This table holds calculated maximum gap near the Fermi level, distance to the site's neighbours and change in volume per atom for 9 point defects in crystals that contain tantalum. I ran the calculations in VASP at the PBEsol level.

```
crystal	crystal structure	defect	max. gap near the Fermi level (eV)	mean distance to neighbours (Å)	change in volume (%)
LiTaO3	R3c	As-doped, cell of 40 atoms	2.7	1.8817	-2.2
Sr2TaAlO6	C2/m	Si-doped, cell of 40 atoms	3.5	1.8191	-1.2
Ta2O5	Pbam	25% W	2.6	1.8922	-0.2
Li2TaNbO6	R3	Ni-doped, cell of 40 atoms	1.1	2.1178	0.1
Ta2NbVO10	Pm	5% N	0.8	1.8756	0.2
TaNbO5	Pmm2	5% N	0.4	1.9964	0.7
ScTaO4	Pc	Hf-doped, cell of 24 atoms	3.1	2.1260	1.6
Li2TaPO6	R3	Ru-doped, cell of 40 atoms	1.2	1.9008	3.3
BaTa2O6	Pbam	4.17% Cl	2.6	2.4983	4.2
```

As a rule, the distance to the site's neighbours and the change in volume per atom rise together in this table, though not in every case. I note Ta2O5 with 25% W and Ta2NbVO10 with 5% N as one departure from the rule. The distance to the site's neighbours of Ta2O5 with 25% W (1.8922 Å) is larger than that of Ta2NbVO10 with 5% N (1.8756 Å), and still its change in volume per atom, -0.2 %, is smaller than 0.2 %. With a distance to the site's neighbours of 1.8922 Å for Ta2O5 with 25% W and 1.9008 Å for Ru-doped Li2TaPO6, the two are close in distance to the site's neighbours. Their change in volume per atom, however, is -0.2 % and 3.3 %. In this table the largest change in volume per atom belongs to BaTa2O6 with 4.17% Cl, with 4.2 %, and the smallest change in volume per atom to As-doped LiTaO3, with -2.2 %.